For 15 point defects in crystals that contain tin, the table gives the maximum shift of a host atom, outward shift of the neighbours and defect formation energy as calculated in MACE at the MACE-MPA-0+D3(BJ) level.

<table>
<tr><th>crystal</th><th>crystal structure</th><th>defect</th><th>max. shift of a host atom (Å)</th><th>mean outward shift of neighbours (Å)</th><th>defect formation energy (eV)</th></tr>
<tr><td>HfSn3O8</td><td>Cmmm</td><td>Sn vacancy (site 2 of 2), cell of 23 atoms</td><td>0.12</td><td>0.105</td><td>11.999</td></tr>
<tr><td>Ba2TiSnO6</td><td>Amm2</td><td>Sn vacancy, cell of 39 atoms</td><td>0.19</td><td>0.108</td><td>9.699</td></tr>
<tr><td>SnSiO4</td><td>Cmmm</td><td>Sn vacancy, cell of 23 atoms</td><td>0.38</td><td>0.099</td><td>8.986</td></tr>
<tr><td>Ba3Ti2SnO9</td><td>Cmm2</td><td>Ba vacancy (site 2 of 2), cell of 29 atoms</td><td>0.13</td><td>0.072</td><td>8.740</td></tr>
<tr><td>ZrHf2SnO8</td><td>Pmmm</td><td>O vacancy (next to 2 Hf and 1 Zr), cell of 23 atoms</td><td>0.08</td><td>0.057</td><td>6.025</td></tr>
<tr><td>PtSnSe2S2</td><td>P2/m</td><td>Sn vacancy, cell of 23 atoms</td><td>0.43</td><td>−0.043</td><td>3.600</td></tr>
<tr><td>ZrGeSn2O8</td><td>I-4</td><td>O vacancy (next to 2 Sn and 1 Zr), cell of 23 atoms</td><td>0.46</td><td>−0.028</td><td>3.550</td></tr>
<tr><td>HfSnSeS3</td><td>P3m1</td><td>S-on-Sn antisite, cell of 24 atoms</td><td>0.33</td><td>−0.029</td><td>3.125</td></tr>
<tr><td>Sn2Se3S</td><td>P3m1</td><td>S vacancy, cell of 23 atoms</td><td>0.60</td><td>0.072</td><td>1.637</td></tr>
<tr><td>TiNiSn</td><td>half-Heusler</td><td>Sn-on-Ti antisite, cell of 24 atoms</td><td>0.06</td><td>0.040</td><td>1.582</td></tr>
<tr><td>TiSnSeS3</td><td>P3m1</td><td>Se vacancy, cell of 23 atoms</td><td>0.57</td><td>−0.057</td><td>1.336</td></tr>
<tr><td>Si4GeSnN8</td><td>Pm</td><td>N vacancy (site 7 of 8), cell of 27 atoms</td><td>0.20</td><td>0.003</td><td>1.178</td></tr>
<tr><td>MgSnP2</td><td>I-42d</td><td>Mg-on-Sn antisite, cell of 32 atoms</td><td>0.10</td><td>−0.036</td><td>−0.173</td></tr>
<tr><td>MgSn3O4</td><td>I4mm</td><td>Mg-on-Sn antisite (site 2 of 2), cell of 32 atoms</td><td>0.19</td><td>0.042</td><td>−1.805</td></tr>
<tr><td>Ti2Sn2SeS7</td><td>P3m1</td><td>Ti-on-Sn antisite (site 1 of 2), cell of 36 atoms</td><td>0.10</td><td>−0.095</td><td>−2.095</td></tr>
</table>

The Sn vacancy in Ba2TiSnO6 has the largest outward shift of the neighbours in the table, 0.108 Å, and the Ti-on-Sn antisite in Ti2Sn2SeS7 has the smallest outward shift of the neighbours, −0.095 Å. There is a tendency for the outward shift of the neighbours to be larger when the defect formation energy is higher. The Sn vacancy in PtSnSe2S2 and the Mg-on-Sn antisite in MgSn3O4 run counter to this tendency. The defect formation energy of the Sn vacancy in PtSnSe2S2 (3.600 eV) exceeds that of the Mg-on-Sn antisite in MgSn3O4 (−1.805 eV), whereas the outward shift of the neighbours of the Sn vacancy in PtSnSe2S2 (−0.043 Å) is smaller than that of the Mg-on-Sn antisite in MgSn3O4 (0.042 Å). The 7 crystals that contain oxygen have a mean outward shift of the neighbours of 0.065 Å, the others a mean of −0.018 Å.

The defects are neutral. Their energies refer to atoms exchanged with the pure elements.